**Calculated maximum atomic spin moment, formation energy and density of crystals of space group P-4m2 that contain nitrogen**

For 13 crystals of space group P-4m2 that contain nitrogen, the table gives maximum atomic spin moment, formation energy and density. The values come from PBEsol calculations run in VASP 6.6.1.

| crystal | max. spin moment of an atom (μB) | formation energy (eV/atom) | density (g/cm³) |
|---|---|---|---|
| VFeN2 | 0.32 | −0.639 | 5.665 |
| CrFeN2 | 0.84 | −0.427 | 5.921 |
| KVCuN2 | 0.81 | −0.366 | 4.028 |
| NaVCuN2 | 0.75 | −0.356 | 4.155 |
| RbVCuN2 | 0.84 | −0.340 | 4.803 |
| CsVCuN2 | 0.34 | −0.334 | 5.488 |
| Mn3NiN | 2.49 | −0.272 | 7.538 |
| Mn3AgN | 2.90 | −0.167 | 8.215 |
| KCrCuN2 | 1.94 | −0.097 | 4.083 |
| Cr3AgN | 2.25 | −0.076 | 7.815 |
| KMnCuN2 | 2.74 | 0.002 | 4.091 |
| MnTlCuN2 | 2.53 | 0.276 | 7.515 |
| NaCr3N | 2.63 | 0.337 | 5.074 |

- As a rule, the entries with a larger maximum atomic spin moment are also those with a higher formation energy.
- CrFeN2 and CsVCuN2 go against this: CrFeN2 has the larger maximum atomic spin moment of the two (0.84 μB against 0.34 μB), yet its formation energy is lower, −0.427 eV/atom against −0.334 eV/atom.
- Another case runs against the tendency. The maximum atomic spin moment of Mn3AgN (2.90 μB) is larger than that of MnTlCuN2 (2.53 μB), whereas the formation energy of Mn3AgN (−0.167 eV/atom) is lower than the formation energy of MnTlCuN2 (0.276 eV/atom).
- Mn3NiN and MnTlCuN2 have nearly the same maximum atomic spin moment, 2.49 μB and 2.53 μB, but clearly different formation energies, −0.272 eV/atom and 0.276 eV/atom.
- The series NaVCuN2 −0.356 eV/atom, KVCuN2 −0.366 eV/atom, RbVCuN2 −0.340 eV/atom, CsVCuN2 −0.334 eV/atom replaces one element by the next one down its group. The formation energy goes up at some steps and down at others.